**Calculated minimum direct gaps of crystals that contain calcium**

Using PBEsol as implemented in GPAW, we computed the minimum direct gaps of 10 crystals that contain calcium. The table below summarizes these values. The crystal structures used here had been relaxed beforehand with a different method, LDA. No calculation is needed for the mean atomic mass, which follows from the formula of each crystal.

| crystal | mean atomic mass (u) | minimum direct gap (eV) |
|---|---|---|
| CaPt3PbO8 (R3m) | 73.9 | 0.67 |
| BaCaPt3O8 (R3m) | 68.5 | 0.60 |
| SrCaHf2O6 (Amm2) | 58.1 | 4.16 |
| CaZr2PbO6 (Pmm2) | 52.6 | 3.29 |
| Ba2SrCaTi4O12 (I4/mmm) | 39.3 | 1.91 |
| Ca2TiSnO6 (I4/m) | 34.3 | 3.38 |
| CaClF (half-Heusler) | 31.5 | 6.18 |
| Ca2LiLaTi4O12 (I4/mmm) | 30.5 | 2.00 |
| Ca5ZnO6 (P-3m1) | 30.1 | 3.57 |
| CaF2 (fluorite) | 26.0 | 7.81 |

The minimum direct gap ranges from 0.60 eV for BaCaPt3O8 up to 7.81 eV for CaF2. Crystals with a higher mean atomic mass tend to have a smaller minimum direct gap. The trend does not hold for SrCaHf2O6 and Ca2LiLaTi4O12. Although the mean atomic mass of SrCaHf2O6, 58.1 u, is higher than that of Ca2LiLaTi4O12, 30.5 u, its minimum direct gap is larger, at 4.16 eV against 2.00 eV. The comparison of CaClF with Ca5ZnO6 departs from the tendency as well, since CaClF has the higher mean atomic mass, 31.5 u compared with 30.1 u, while its minimum direct gap is larger, at 6.18 eV against 3.57 eV.